None of the values below were measured. The band gap, in-plane Young's modulus and ionisation energy of these 12 single layers were calculated with PBEsol in GPAW.

```
crystal,band gap (eV),in-plane Young's modulus (N/m),ionisation energy (eV)
SrBi2Te4,1.15,63.52,5.6
SiS2,1.57,14.11,5.5
Al3P2N,1.85,68.08,4.8
GeSn3C4,1.36,107.31,4.7
Ge3SnC4,2.08,128.91,4.8
BP,0.86,135.73,5.2
GaInCl6,3.98,23.05,8.0
YCl3,5.05,10.16,8.3
Li3Ga2InS6,2.40,36.52,6.9
MgI2,3.63,29.00,6.4
PbPS3,2.05,14.96,6.0
Cs2Se,1.47,8.04,2.4
```

YCl3 tops the list for ionisation energy with 8.3 eV, while Cs2Se comes last with 2.4 eV. Where the band gap is larger, the ionisation energy is mostly higher too. Al3P2N and SrBi2Te4 go against this tendency. Al3P2N has the larger band gap (1.85 eV against 1.15 eV), yet its ionisation energy is lower than that of SrBi2Te4: 4.8 eV compared with 5.6 eV.